Below are 8 point defects in crystals that contain selenium with their maximum gap near the Fermi level and maximum atomic spin moment. All values were calculated in GPAW at the HSE06@PBE level. The crystal structures used here come from relaxations done with r2SCAN.

| crystal | crystal structure | defect | max. gap near the Fermi level (eV) | max. spin moment of an atom (μB) |
|---|---|---|---|---|
| NaPSe2 | C2/m | P-on-Se antisite (4-fold site), cell of 32 atoms | 0.8 | 0.123 |
| GaInSe2 | – | Pb-doped, sheet, cell of 32 atoms | 0.8 | 0.140 |
| Ga4Se3S | – | Se-on-Ga antisite (site 4 of 4), sheet, cell of 32 atoms | 1.1 | 0.148 |
| In2Se3 | P6_1 | Se-on-In antisite (4-fold site), cell of 30 atoms | 1.0 | 0.197 |
| In2SeS | – | P-doped, sheet, cell of 36 atoms | 1.1 | 0.203 |
| Sn2SeS3 | Imm2 | N-doped, cell of 24 atoms | 1.4 | 0.282 |
| Ge2Se3S | C2 | 4.17% As | 1.4 | 0.285 |
| LaTlSe2 | R-3m | Se-on-Tl antisite, cell of 28 atoms | 1.8 | 0.872 |

Taking only the 3 crystals that contain indium gives a mean maximum gap near the Fermi level of 1.0 eV. All other entries give 1.3 eV. The maximum atomic spin moment broadly follows the maximum gap near the Fermi level: a larger maximum gap near the Fermi level usually comes with a larger maximum atomic spin moment. The trend fails for the Se-on-Ga antisite in Ga4Se3S and the Se-on-In antisite in In2Se3. Although the maximum gap near the Fermi level of the Se-on-Ga antisite in Ga4Se3S is larger (1.1 eV, against 1.0 eV), its maximum atomic spin moment is smaller, at 0.148 μB against 0.197 μB.